**Calculated mean nearest-neighbour distance, effective electron mass and formation energy of crystals that contain indium**

Each of the 13 crystals that contain indium below is given with its mean nearest-neighbour distance, effective electron mass and formation energy. These were calculated with PBE in VASP.

```
crystal,mean nearest-neighbour distance (Å),electron mass (mₑ),formation energy (eV/atom)
ScInSi2O7 (C2),1.73,0.532,-2.71
Mg4NbInO8 (I-4),1.91,0.417,-2.41
MgGaInO4 (Imma),2.04,0.257,-1.98
CsRbInAgCl6 (F-43m),2.82,0.271,-1.40
Al4GaInN6 (Pm),1.92,0.232,-0.94
Sc3InBN5 (R3m),2.18,0.501,-0.69
ScAlIn2N4 (P4mm),2.13,0.135,-0.50
Al2Ga2InAs4P (Cm),2.47,0.056,-0.38
Al2In3As2P3 (Cm),2.46,0.072,-0.35
GaInP2 (Pmc2_1),2.43,0.074,-0.30
Ga2In3P5 (I-4m2),2.49,0.060,-0.28
Al3InSb2P2 (Cm),2.49,0.259,-0.28
In8AsP7 (Cm),2.58,0.026,-0.23
```

A higher formation energy goes with a smaller effective electron mass in most cases here. Compare Al3InSb2P2 and Al2Ga2InAs4P. The formation energy is higher for Al3InSb2P2 (-0.28 eV/atom) than for Al2Ga2InAs4P (-0.38 eV/atom). The effective electron mass is larger for Al3InSb2P2 (0.259 mₑ) than for Al2Ga2InAs4P (0.056 mₑ). Sc3InBN5 against MgGaInO4 is a further exception. For Sc3InBN5 the formation energy is -0.69 eV/atom, for MgGaInO4 it is -1.98 eV/atom, so Sc3InBN5 has the higher formation energy. The effective electron mass of Sc3InBN5 is 0.501 mₑ, which is larger than 0.257 mₑ. The formation energy is highest for In8AsP7 (-0.23 eV/atom) and lowest for ScInSi2O7 (-2.71 eV/atom).